## Calculated band gaps for crystals that contain oxygen

I calculated the band gaps of 13 crystals that contain oxygen with HSE06 in the unnamed plane-wave code, and the results are in the table below. The crystal structures were relaxed beforehand with a different method, LDA. The mean atomic mass column does not come from the calculations but from the chemical formula. These results don't settle whether the crystals can be made. Some of them exist only on paper.

```
crystal,band gap (eV),mean atomic mass (u)
BaCaRu2O6 (Imm2),0.00,47.55
ReMoO6 (P42_12),0.00,47.27
La2MnFeO6 (Fm-3m),0.00,48.46
MoSO6 (P42_12),1.13,28.00
Cu2O (Pn-3m),2.21,47.70
SrTiSeO2 (Pmm2),2.27,49.29
TiO2 (rutile),3.46,26.62
LaScAl2O6 (P4/mmm),3.49,33.38
CeO2 (rutile),4.08,57.37
Y2Hf2O7 (Fd-3m),4.67,58.80
HfO2 (rutile),5.75,70.16
ZrHfO4 (P-4m2),5.95,55.62
HfO2 (P4_2/nmc),6.32,70.16
```

Looking down the columns, the crystals with the larger band gap usually also have the higher mean atomic mass. Compare TiO2 and La2MnFeO6: the band gap is larger for TiO2 (3.46 eV, against 0.00 eV), but the mean atomic mass is lower (26.62 u, against 48.46 u). On average, the band gap is 5.67 eV for the 4 crystals that contain hafnium and 1.85 eV for the remaining ones.